Effective electron mass and density for a set of crystals that contain iodine

Below are 8 crystals that contain iodine with their effective electron mass and density, all calculated with r2SCAN using the unnamed code.

\begin{tabular}{lrrr}
\hline
crystal & structure & electron mass (mₑ) & density (g/cm³) \\
\hline
K2SiI5Br & I4mm & 0.3 & 3.916 \\
Na3CrI6 & P-31c & 6.2 & 3.995 \\
CsIBr2 & R-3m & 0.9 & 4.272 \\
Cs2SiI5Br & I4mm & 0.4 & 4.413 \\
Cs2V2I3Br3 & P-3m1 & 1.5 & 4.421 \\
Cs2Pb2IBr5 & I4/mmm & 0.2 & 4.624 \\
CsPbI2Br & P4/mmm & 0.2 & 4.681 \\
LiI3O8 & P-4 & 1.3 & 4.823 \\
\hline
\end{tabular}

Of these, LiI3O8 has the highest density (4.823 g/cm³) and K2SiI5Br the lowest density (3.916 g/cm³). No clear link between effective electron mass and density appears in these data.